Using GPAW 26.7.0 with r2SCAN, the formation energy and longitudinal speed of sound were calculated for 8 crystals of space group I4/mmm, and the table below gives the values.

```
crystal   formation energy (eV/atom)  longitudinal speed of sound (km/s)
BaCu2Se2                     -1.0155                                 3.7
CoGe2                         0.3595                                 4.8
Al2Cu                        -0.0915                                 5.7
NbGe2                        -0.2586                                 6.3
TiH2                         -0.5438                                 6.7
WSi2                         -0.3017                                 7.2
Al2Ru                        -0.7420                                 7.6
MoSi2                        -0.4620                                 8.7
```

Within this set, the formation energy and the longitudinal speed of sound do not follow each other in any clear way. The longitudinal speed of sound spans from 3.7 km/s for BaCu2Se2 up to 8.7 km/s for MoSi2.